### Table of c-axis Drude plasma energy and volume per atom, crystals of space group P4/mmm that contain ruthenium

Calculations with r2SCAN in the unnamed code gave c-axis Drude plasma energy and volume per atom for 11 crystals of space group P4/mmm that contain ruthenium. The results are listed below.

```
crystal   c-axis Drude plasma energy (eV)  volume per atom (Å³)
TaAlRu2                             2.437                 14.55
TaRu3Si2                            2.968                 13.43
TiNbRu2                             3.887                 15.04
Al3NiRu2                            4.413                 12.82
AlRu3W2                             4.418                 14.25
AlRu3Mo2                            4.522                 14.16
TiAlRu2                             4.528                 13.85
Al2NiRu                             4.596                 12.58
TiAl2Ru3                            5.723                 13.66
Ru4SiGe                             6.513                 15.05
Cu2AgRu                             6.899                 13.49
```

The c-axis Drude plasma energy is highest for Cu2AgRu (6.899 eV) and lowest for TaAlRu2 (2.437 eV). No clear link between the c-axis Drude plasma energy and the volume per atom appears here.